**Computed volume per atom and density for a set of crystals that contain cadmium**

This table gives calculated volume per atom and density for 16 crystals that contain cadmium. The method is PBE, and the program is the unnamed code. The mean atomic mass is not a calculated result. It follows directly from the formula. With PBE, calculated volumes usually exceed measured ones a little. The densities are correspondingly slightly low.

```
crystal       structure  volume per atom (Å³)  density (g/cm³)  mean atomic mass (u)
BaCd3Se4           Fmmm                 41.93              3.9                 98.81
CdHgS2            P-4m2                 26.44              5.9                 94.28
Cd2HgO3          I4/mmm                 14.02              9.3                 78.90
Cd3Se2S            P3m1                 28.46              5.1                 87.87
Cd4S             P4/mmm                 34.91              4.6                 96.34
CdTe           P4_2/mnm                 38.25              5.2                120.00
ScCd2            rutile                 30.86              4.8                 89.93
Mg3CdTe4          P-3m1                 27.32              5.3                 86.97
MgCdSeS2           Immm                 29.31              3.2                 55.96
Cd2H        cubic Laves                 22.43              5.6                 75.28
MgCdS            P4/mmm                 31.01              3.0                 56.26
Cd2P3              R-3c                 21.66              4.9                 63.55
CdTe           wurtzite                 36.38              5.5                120.00
CdTe             P3_121                 32.41              6.1                120.00
ZnCd3Se2S2         Fmm2                 26.18              5.0                 78.08
Be2Cd2S            Pmmm                 21.88              4.2                 54.98
```

- The largest volume per atom belongs to BaCd3Se4 (41.93 Å³), the smallest volume per atom to Cd2HgO3 (14.02 Å³).
- As a rule, though not without exceptions, a higher mean atomic mass goes with a larger volume per atom in this table.
- CdHgS2 and MgCdS go against the tendency. With 94.28 u against 56.26 u, the mean atomic mass of CdHgS2 is higher, while its volume per atom, 26.44 Å³, is smaller than that of MgCdS, 31.01 Å³.
- The mean atomic mass hardly separates Cd2HgO3 from ZnCd3Se2S2 (78.90 u against 78.08 u). Their volumes per atom, 14.02 Å³ and 26.18 Å³, differ clearly.